Calculated change in volume per atom and distance to the site's neighbours for point defects in crystals that contain arsenic

This entry recorded the change in volume per atom and distance to the site's neighbours of 14 point defects in crystals that contain arsenic. All values were calculated at the GFN1-xTB level with tblite.

| crystal | crystal structure | defect | change in volume (%) | mean distance to neighbours (Å) |
|---|---|---|---|---|
| AlGa2As3 | P3m1 | 16.7% Bi | 10.0 | 2.6551 |
| Ga3As2P | P3m1 | 25% Bi, +0.5% biaxial strain in the (0001) plane | 5.6 | 2.7179 |
| AlAs | zinc blende | 3.7% Bi | 2.3 | 2.5694 |
| In2AsP | P-4m2 | 12.5% Pb | 2.3 | 2.6847 |
| In6As5P | Pm | Se-doped, cell of 24 atoms | 1.6 | 2.6929 |
| Al5GaAsP5 | Cm | 6.67% S | 1.4 | 2.4315 |
| AlInAs2 | R3m | 25% Cd | 1.2 | 2.7175 |
| Al2In2AsP3 | Pm | Se-doped, cell of 32 atoms | 1.0 | 2.6353 |
| In5AsP4 | R3m | S-doped, cell of 30 atoms | 0.6 | 2.6097 |
| Al2Ga5As6P | R3m | Zn-doped, cell of 42 atoms | 0.5 | 2.5516 |
| AlIn5AsP5 | P3m1 | Ga-doped, cell of 48 atoms | 0.2 | 2.4835 |
| Al3In3AsP5 | P3m1 | Sn-doped, cell of 48 atoms | -0.4 | 2.5786 |
| BAs | P6_3/mmc | Si-doped, cell of 48 atoms | -0.7 | 1.9332 |
| InAs | zinc blende | 12.5% Re | -2.2 | 2.3234 |

No crystal in the table exceeded AlGa2As3 with 16.7% Bi in change in volume per atom, which came to 10.0 %, and none fell below InAs with 12.5% Re, at -2.2 %. The crystals with the larger distance to the site's neighbours generally also had the larger change in volume per atom. Not every crystal followed this tendency. Sn-doped Al3In3AsP5, with a distance to the site's neighbours of 2.5786 Å, had a larger distance to the site's neighbours than Al5GaAsP5 with 6.67% S (2.4315 Å), yet its change in volume per atom of -0.4 % was smaller than the 1.4 % of Al5GaAsP5 with 6.67% S.